Using PBEsol as implemented in VASP 6.6.1, we obtain the formation energy, lattice parameter a and density of states near the Fermi level of 8 crystals of space group P-4m2 that contain ruthenium, shown in the table. The mean atomic mass follows from the formula alone and is not a result of the calculations.

| crystal | formation energy (eV/atom) | a (Å) | mean atomic mass (u) | DOS within 0.2 eV of the Fermi level (states/eV per atom) |
|---|---|---|---|---|
| Co3Ni3Ru2 | 0.1520 | 3.543 | 69 | 1.6 |
| Al2Ni2CuRu | 0.0225 | 4.117 | 56 | 0.8 |
| Y2FeRuSi2 | -0.7687 | 4.079 | 65 | 0.8 |
| TiCo3Ru3Mo | -0.1338 | 3.709 | 78 | 1.0 |
| Nb2Co3Ru3 | -0.1603 | 3.741 | 83 | 1.1 |
| NiPd2RuGe2 | -0.3308 | 3.635 | 86 | 0.8 |
| La2FeRuSi2 | -0.7021 | 4.135 | 82 | 0.8 |
| Lu2FeRuSi2 | -0.7716 | 4.047 | 94 | 0.7 |

The density of states near the Fermi level mostly increases along with the formation energy: a higher formation energy usually comes with a higher density of states near the Fermi level. Al2Ni2CuRu departs from this trend: its formation energy is higher than that of Nb2Co3Ru3 (0.0225 eV/atom against -0.1603 eV/atom), yet its density of states near the Fermi level is lower (0.8 states/eV per atom against 1.1 states/eV per atom). Co3Ni3Ru2 has the highest formation energy in the table (0.1520 eV/atom), and Lu2FeRuSi2 has the lowest formation energy (-0.7716 eV/atom).